The table below lists 13 scandium-doped crystals with their substitution energy and change in volume per atom. All of these values come from r2SCAN calculations run in VASP 6.6.1.

| crystal | crystal structure | defect | substitution energy (eV) | change in volume (%) |
|---|---|---|---|---|
| Au | fcc | Sc-doped, cell of 27 atoms | −2.365 | 0.5 |
| LuAl2BiO6 | R3 | Sc-doped, cell of 40 atoms | −6.084 | −1.4 |
| TaC | rock salt | Sc-doped, cell of 54 atoms | −1.311 | 0.3 |
| HfIr3 | Cu3Au type | Sc-doped, cell of 32 atoms | 0.901 | −0.2 |
| CaH2 | Pnma | Sc-doped, cell of 24 atoms | 1.137 | −3.9 |
| Ta | bcc | Sc-doped, cell of 32 atoms | 0.994 | 0.7 |
| YIr2 | cubic Laves | Sc-doped, cell of 24 atoms | 0.258 | −0.8 |
| SrTiO3 | I4/mcm | Sc-doped, cell of 40 atoms | 1.944 | 1.9 |
| Al2Ga3InN6 | Pm | Sc-doped, cell of 24 atoms | −0.068 | 2.9 |
| ZrMo2 | cubic Laves | Sc-doped, cell of 24 atoms | 0.412 | −0.1 |
| NiO | R-3m | Sc-doped, cell of 28 atoms | −4.344 | 2.4 |
| TiBe12 | I4/mmm | Sc-doped, cell of 52 atoms | 0.399 | 1.3 |
| ZnS | P6_3mc | Sc-doped, cell of 36 atoms | −0.515 | 1.9 |

In this table there is no clear connection between the substitution energy and the change in volume per atom. The change in volume per atom is largest for Sc-doped Al2Ga3InN6 (2.9 %) and smallest for Sc-doped CaH2 (−3.9 %). All defects here are neutral. Their energies assume that atoms are exchanged with the pure elements.